The table below lists volume per atom, effective hole mass and effective electron mass for 8 crystals of space group P4_2/mnm. All values were calculated with PBEsol in GPAW.

| crystal | volume per atom (Å³) | hole mass (mₑ) | electron mass (mₑ) |
|---|---|---|---|
| Ta2ZnO6 | 11.47 | 1.9 | 0.91 |
| SiO2 | 7.96 | 1.2 | 0.43 |
| HfO2 | 12.55 | 2.0 | 0.73 |
| Ta2CdO6 | 12.39 | 2.0 | 1.33 |
| MgTa2O6 | 11.43 | 2.0 | 1.65 |
| SnO2 | 12.12 | 1.4 | 0.18 |
| Ga3Fe | 15.58 | 1.3 | 0.89 |
| PbCl2 | 32.61 | 1.2 | 0.58 |

In this table the volume per atom and the effective hole mass show no clear relation. The volume per atom of PbCl2 is the largest in the set (32.61 Å³). The volume per atom of SiO2 is the smallest (7.96 Å³).